What follows is a table of 15 crystals that contain tantalum. The effective hole mass and band gap in it were calculated at the PBE level with Quantum ESPRESSO. The mean atomic mass column needs no calculation at all, since the formula fixes it.

```json
[
  {"crystal": "Y2TaNbO8", "structure": "P2", "mean atomic mass (u)": 48.3, "hole mass (mₑ)": 1.87, "band gap (eV)": 3.574},
  {"crystal": "Y2TaBiO7", "structure": "Imma", "mean atomic mass (u)": 61.8, "hole mass (mₑ)": 2.55, "band gap (eV)": 2.189},
  {"crystal": "TaCu3S4", "structure": "P-43m", "mean atomic mass (u)": 62.5, "hole mass (mₑ)": 0.82, "band gap (eV)": 1.917},
  {"crystal": "Li2TaNbO6", "structure": "C2/c", "mean atomic mass (u)": 38.4, "hole mass (mₑ)": 1.63, "band gap (eV)": 3.862},
  {"crystal": "LaYTa2O8", "structure": "C2", "mean atomic mass (u)": 59.8, "hole mass (mₑ)": 2.03, "band gap (eV)": 4.066},
  {"crystal": "La2YTaO7", "structure": "Cmmm", "mean atomic mass (u)": 60.0, "hole mass (mₑ)": 2.15, "band gap (eV)": 3.345},
  {"crystal": "SrLi2TaNbO7", "structure": "I4mm", "mean atomic mass (u)": 40.6, "hole mass (mₑ)": 1.65, "band gap (eV)": 1.622},
  {"crystal": "LuTaSi2O8", "structure": "I-4", "mean atomic mass (u)": 45.0, "hole mass (mₑ)": 1.57, "band gap (eV)": 3.509},
  {"crystal": "TaAlPb2O6", "structure": "P4/mmm", "mean atomic mass (u)": 71.8, "hole mass (mₑ)": 0.51, "band gap (eV)": 1.621},
  {"crystal": "LiTaN2", "structure": "R-3m", "mean atomic mass (u)": 54.0, "hole mass (mₑ)": 0.37, "band gap (eV)": 1.345},
  {"crystal": "LuTaO4", "structure": "Pc", "mean atomic mass (u)": 70.0, "hole mass (mₑ)": 2.57, "band gap (eV)": 3.741},
  {"crystal": "TaAlPb2O6", "structure": "Pmm2", "mean atomic mass (u)": 71.8, "hole mass (mₑ)": 0.51, "band gap (eV)": 1.636},
  {"crystal": "TaPbAsO6", "structure": "P312", "mean atomic mass (u)": 62.1, "hole mass (mₑ)": 0.62, "band gap (eV)": 1.526},
  {"crystal": "Y2TaNbO8", "structure": "C2", "mean atomic mass (u)": 48.3, "hole mass (mₑ)": 1.84, "band gap (eV)": 3.677},
  {"crystal": "LuYTa2O8", "structure": "C2", "mean atomic mass (u)": 62.8, "hole mass (mₑ)": 1.93, "band gap (eV)": 4.100}
]
```

As a rough rule, crystals with a larger effective hole mass here also tend to have a larger band gap, though not in every case. For Y2TaBiO7 and Li2TaNbO6, the effective hole mass is 2.55 mₑ and 1.63 mₑ, and the band gap is 2.189 eV and 3.862 eV. Here the crystal with the larger effective hole mass has the smaller band gap, against the tendency.

Although Li2TaNbO6 and SrLi2TaNbO7 nearly match in effective hole mass (1.63 mₑ, 1.65 mₑ), their band gap values of 3.862 eV and 1.622 eV are clearly apart. In this set, LuTaO4 has the largest effective hole mass, 2.57 mₑ, and LiTaN2 the smallest, 0.37 mₑ. The 3 crystals that contain lead have a mean effective hole mass of 0.55 mₑ, and the rest have a mean of 1.75 mₑ.